Gap between filled and empty levels and maximum shift of a host atom of point defects in crystals that contain zinc

For each of 9 point defects in crystals that contain zinc, the gap between filled and empty levels and maximum shift of a host atom were calculated using PBEsol as implemented in Quantum ESPRESSO, and the results are collected in the following table.

```
crystal     crystal structure                                                                         defect  gap between filled and empty levels (eV)  max. shift of a host atom (Å)
MgSc4ZnS8               F-43m                                              Zn interstitial, cell of 29 atoms                                     0.000                           2.18
ZnIn4CdO8               F-43m                                              In interstitial, cell of 29 atoms                                     0.000                           1.71
Zn2TeS                   P3m1                                               H interstitial, cell of 37 atoms                                     0.000                           0.94
Zn6TeSe3S2               P3m1                                     Se vacancy (site 1 of 3), cell of 35 atoms                                     0.356                           0.68
NaZnAs                 P4/nmm  Na-on-As antisite, +2.25% biaxial strain in the (001) plane, cell of 24 atoms                                     0.000                           0.52
MgZn2CdO4                  Pm                                                   Cd vacancy, cell of 31 atoms                                     0.000                           0.44
MgZnCd2O4                P3m1                            O vacancy (next to 1 Cd and 3 Mg), cell of 31 atoms                                     0.749                           0.38
MgZnSi2O6                  R3                                            Si-on-Mg antisite, cell of 40 atoms                                     1.682                           0.21
Zn3CdO4                  P3m1                              Cd-on-Zn antisite (site 2 of 3), cell of 32 atoms                                     0.048                           0.20
```

There is a general tendency for the maximum shift of a host atom to decrease as the gap between filled and empty levels increases. The Se vacancy in Zn6TeSe3S2 and the Cd vacancy in MgZn2CdO4 depart from this trend: the Se vacancy in Zn6TeSe3S2 has the larger gap between filled and empty levels (0.356 eV against 0.000 eV), yet its maximum shift of a host atom is larger (0.68 Å against 0.44 Å). The values of maximum shift of a host atom span the interval between 0.20 Å, for the Cd-on-Zn antisite in Zn3CdO4, and 2.18 Å, for the Zn interstitial in MgSc4ZnS8.